## Density, mean nearest-neighbour distance and band gap across crystals that contain chlorine

For 13 crystals that contain chlorine, density, mean nearest-neighbour distance and band gap were calculated with optB88-vdW, using VASP. The results are tabulated below. Unlike the other columns, mean atomic mass is fixed by the formula.

```
crystal	structure	mean atomic mass (u)	density (g/cm³)	mean nearest-neighbour distance (Å)	band gap (eV)
Cu4ICl3	P-43m	60.93	4.676	2.39	0.632
InAuBrCl	Amm2	106.79	6.949	2.53	0.000
LiCl	rock salt	21.20	2.116	2.55	6.475
Cd2PCl	P3m1	72.81	4.256	2.56	0.000
NaLi3Cl4	Pm-3m	23.20	2.119	2.63	5.974
Sn2NCl	R-3m	71.72	5.686	2.66	0.000
NbSbCl	P3m1	83.37	6.083	2.69	0.000
NaLiCl2	P4/mmm	25.21	2.142	2.69	5.628
NbBiCl	P3m1	112.45	7.843	2.72	0.000
Pb2NCl	R-3m	115.96	8.441	2.73	0.000
CdPbCl4	P4/mmm	76.90	4.936	2.89	1.955
Rb2BrCl	P4/mmm	71.57	3.702	3.47	4.403
Cs2BrCl	P4/mmm	95.29	4.282	3.63	4.716
```

Band gap and density tend to move in opposite directions: where band gap is larger, density is usually lower. An exception: CdPbCl4 has a larger band gap than Cd2PCl (1.955 eV, 0.000 eV), while its density of 4.936 g/cm³ is higher than the 4.256 g/cm³ of Cd2PCl. For the 3 crystals that contain lithium, the mean band gap comes to 6.026 eV. The other crystals give 1.171 eV.